Computed net spin moment per atom and density of states near the Fermi level of selected crystals of space group P-3m1

For 17 crystals of space group P-3m1, net spin moment per atom and density of states near the Fermi level were computed at the LDA level using FLEUR and are summarized in the table. Input structures were relaxed with PBEsol in a separate step.

| crystal | net moment per atom (μB) | DOS within 0.2 eV of the Fermi level (states/eV per atom) |
|---|---|---|
| YScMn2O6 | 0.754 | 0.15 |
| CaMn2Se3 | 1.564 | 0.51 |
| CaMn2Te3 | 1.517 | 0.60 |
| CaMn2S3 | 1.512 | 0.63 |
| EuMg2Bi2 | 1.399 | 0.66 |
| Zn2Fe3Au | 1.145 | 0.68 |
| Mn3Zn2Au | 1.615 | 0.95 |
| CaMn2Sb2 | 1.092 | 1.11 |
| NiCu | 0.181 | 1.14 |
| Zn2Cr3Au | 1.565 | 1.15 |
| MnFe5 | 1.793 | 1.25 |
| CaMn2Bi2 | 1.509 | 1.38 |
| Ni2Pt | 0.537 | 1.65 |
| Ni2Pd | 0.544 | 1.73 |
| NiPt | 0.482 | 1.94 |
| NiPd | 0.475 | 2.01 |
| Sm2O3 | 2.000 | 3.11 |

The density of states near the Fermi level of Sm2O3, 3.11 states/eV per atom, is the maximum of the set. The minimum, 0.15 states/eV per atom, belongs to YScMn2O6. Density of states near the Fermi level varies independently of net spin moment per atom across the listed crystals, as far as the table shows.